# Crystals of three elements: calculated transverse speed of sound and maximum zone-centre phonon frequency without LO shift

The transverse speed of sound and maximum zone-centre phonon frequency without LO shift of 9 crystals of three elements were determined by GFN1-xTB calculations in tblite 0.8.0 and are presented below.

| crystal | structure | transverse speed of sound (km/s) | max. phonon at Γ, no LO shift (cm⁻¹) |
|---|---|---|---|
| In5As4P | Cm | 1.681 | 329.69 |
| CdPb5Se6 | C2/m | 1.818 | 176.08 |
| Si2GeSn5 | Cm | 1.927 | 347.82 |
| Si5GeSn2 | Cmm2 | 2.829 | 466.85 |
| Co3PdSi4 | R3 | 2.864 | 380.63 |
| AlGa2P3 | I-4m2 | 3.416 | 385.09 |
| Al5As2P3 | Imm2 | 3.426 | 417.19 |
| B3P2N | Imm2 | 7.413 | 913.99 |
| B4PN3 | P-43m | 8.582 | 1081.38 |

In general, the transverse speed of sound is higher where the maximum zone-centre phonon frequency without LO shift is higher, although the relation is not strict. A counterexample is given by Si5GeSn2 and AlGa2P3. With a maximum zone-centre phonon frequency without LO shift of 466.85 cm⁻¹, Si5GeSn2 exceeds AlGa2P3 (385.09 cm⁻¹) in this respect, but its transverse speed of sound, 2.829 km/s, is lower than the 3.416 km/s found for AlGa2P3. The transverse speed of sound ranges from 1.681 km/s for In5As4P to 8.582 km/s for B4PN3.